# Crystals that contain nitrogen: density and formation energy

Calculated with PBEsol in VASP 6.6.1: density and formation energy of 8 crystals that contain nitrogen.

| crystal | structure | density (g/cm³) | formation energy (eV/atom) |
|---|---|---|---|
| Y2Sc6AlInN10 | Pm | 5.19 | -1.6802 |
| InBN2 | P-6m2 | 5.54 | 0.9382 |
| ZrV5CN5 | P3m1 | 6.60 | -1.1260 |
| ScGaIn2N4 | R3m | 7.27 | -0.4604 |
| Ta3B3N8 | P-6 | 7.31 | -0.6710 |
| ZrMo2N3 | Cmc2_1 | 8.54 | -0.9563 |
| ZrHfN | P-42_1m | 10.21 | -1.4059 |
| HfNbN2 | P-3m1 | 11.44 | -1.6316 |

InBN2 has the highest formation energy in the table, 0.9382 eV/atom. Y2Sc6AlInN10 has the lowest, -1.6802 eV/atom. No clear link between formation energy and density appears here. Averaged over the 3 crystals that contain indium, the formation energy comes to -0.4008 eV/atom. Over the others it comes to -1.1582 eV/atom.